Sheets that contain iodine: calculated energy above the bulk and ionisation energy

The following values of energy above the bulk and ionisation energy were obtained from rev-vdW-DF2 calculations in VASP 6.6.1 for 16 sheets that contain iodine.

```
crystal            form  energy above the bulk (J/m²)  ionisation energy (eV)
PbI2           4 layers                         0.172                    6.30
CdI2           3 layers                         0.211                    6.42
Na2ReI6        2 layers                         0.213                    6.02
MgZnI4     single layer                         0.218                    6.40
TlAuI4     single layer                         0.225                    6.11
GeI2           4 layers                         0.227                    5.97
NiPbI4     single layer                         0.228                    5.87
LiAgReI6   single layer                         0.239                    5.80
TiMnI6     single layer                         0.248                    5.66
ZrI2       single layer                         0.251                    4.36
PbIF           2 layers                         0.253                    6.55
NiI2           2 layers                         0.254                    5.27
Ge2IN      single layer                         0.323                    5.28
TlI            2 layers                         0.326                    5.28
Sn2SbS2I3      2 layers                         0.365                    5.51
BiSbS2I2       2 layers                         0.420                    5.76
```

Crystals with a higher energy above the bulk tend to have a lower ionisation energy. An exception is found in BiSbS2I2 and ZrI2: although the energy above the bulk of BiSbS2I2 is higher (0.420 J/m² against 0.251 J/m²), its ionisation energy is higher than that of ZrI2 (5.76 eV against 4.36 eV).